## A worked example: Fermi velocity and formation energy in crystals of two elements

Here we look at 8 crystals of two elements. For each one, the Fermi velocity and formation energy were computed with revPBE, using VASP 6.6.1, and the results are collected in the table.

| crystal | mean Fermi velocity (×10⁵ m/s) | formation energy (eV/atom) |
|---|---|---|
| AgRu (WC type) | 3.84 | 0.5734 |
| AgIr (WC type) | 2.95 | 0.3767 |
| Ni3Pd (Fm-3m) | 2.41 | 0.1122 |
| Mn3Fe (Cu3Au type) | 2.92 | 0.1087 |
| Ni3Sb (Fm-3m) | 4.93 | -0.1028 |
| MgB2 (P6/mmm) | 8.31 | -0.1286 |
| RuSi2 (fluorite) | 5.45 | -0.2172 |
| ScPt (CsCl type) | 7.51 | -1.1988 |

For Fermi velocity, the table runs from 2.41 ×10⁵ m/s for Ni3Pd up to 8.31 ×10⁵ m/s for MgB2. In this table, formation energy and Fermi velocity tend to pull against each other, with a higher formation energy in most cases pairing with a lower Fermi velocity. Not every pair follows this rule. AgRu has a higher formation energy than Ni3Pd (0.5734 eV/atom against 0.1122 eV/atom), yet its Fermi velocity is higher: 3.84 ×10⁵ m/s against 2.41 ×10⁵ m/s.